Worked example: bulk modulus, longitudinal speed of sound and Young's modulus of crystals that contain aluminium

We start from a table of 10 crystals that contain aluminium. The columns give the bulk modulus, longitudinal speed of sound and Young's modulus, which were obtained from SevenNet-0+D3(BJ) calculations run in SevenNet.

```
crystal	structure	bulk modulus (GPa)	longitudinal speed of sound (km/s)	Young's modulus (GPa)
AlIn6As6P	Cm	53.21	3.87	51.1
AlGaSe3	Cm	56.67	4.05	51.4
Al3SbAs2	P3m1	62.55	4.84	59.9
AlGa3In2P6	P3m1	74.87	5.17	71.2
Al3As2P	I-4m2	82.39	6.18	87.3
Lu2AlGaO6	Cm	154.33	5.57	157.0
NbAlPb2O6	Pmm2	136.28	5.20	173.0
ScAlGaN3	Cc	175.44	7.90	181.6
Lu2AlGaO6	R3	187.97	6.08	212.0
Ba2TaAlO6	P4/mmm	155.15	6.26	249.6
```

Reading down the longitudinal speed of sound column, ScAlGaN3 has the highest value at 7.90 km/s, and AlIn6As6P has the lowest at 3.87 km/s. Now compare longitudinal speed of sound with Young's modulus. On the whole, the crystals with a higher longitudinal speed of sound are also the ones whose Young's modulus is higher.

A departure from this is found for Al3As2P and NbAlPb2O6. Although the longitudinal speed of sound of Al3As2P is higher (6.18 km/s versus 5.20 km/s), its Young's modulus is lower (87.3 GPa versus 173.0 GPa). The longitudinal speed of sound alone does not settle the Young's modulus. For Al3As2P and Lu2AlGaO6 (R3), the longitudinal speed of sound is 6.18 km/s and 6.08 km/s, nearly equal, but the Young's modulus is 87.3 GPa and 212.0 GPa. Calculations like these do not show whether all of these crystals can be made, and some of them exist only on paper.